### Computed minimum direct gaps across crystals that contain silicon

Below are the minimum direct gaps for 8 crystals that contain silicon, calculated with PBE+D3(BJ) as implemented in Quantum ESPRESSO. Before these calculations, all structures had been relaxed with PBEsol. The mean atomic mass in the table is not a calculated result but follows directly from the formula.

| crystal | structure | mean atomic mass (u) | minimum direct gap (eV) |
|---|---|---|---|
| Li4SiGeO6 | Cm | 18.71 | 4.606 |
| SiPbS4 | I-4 | 60.59 | 1.007 |
| SiO2 | rutile | 20.03 | 5.412 |
| SiO2 | P4_12_12 | 20.03 | 5.625 |
| SiGeO4 | P2_1/c | 27.45 | 3.062 |
| SiC | P6_3mc | 20.05 | 3.360 |
| Ba6SiSnO10 | I-42m | 62.82 | 1.938 |
| SiO2 | I4_1/amd | 20.03 | 6.842 |

The minimum direct gap is largest for SiO2 (I4_1/amd), at 6.842 eV, and smallest for SiPbS4, at 1.007 eV. Crystals with a higher mean atomic mass tend to have a smaller minimum direct gap, though the trend is not strict. The trend breaks for SiO2 (P4_12_12) relative to Li4SiGeO6, where a higher mean atomic mass (20.03 u rather than 18.71 u) comes with a minimum direct gap that is larger, namely 5.625 eV rather than 4.606 eV. For SiC and SiO2 (I4_1/amd) the mean atomic mass is practically the same (20.05 u and 20.03 u), whereas the minimum direct gap comes out at 3.360 eV and 6.842 eV respectively.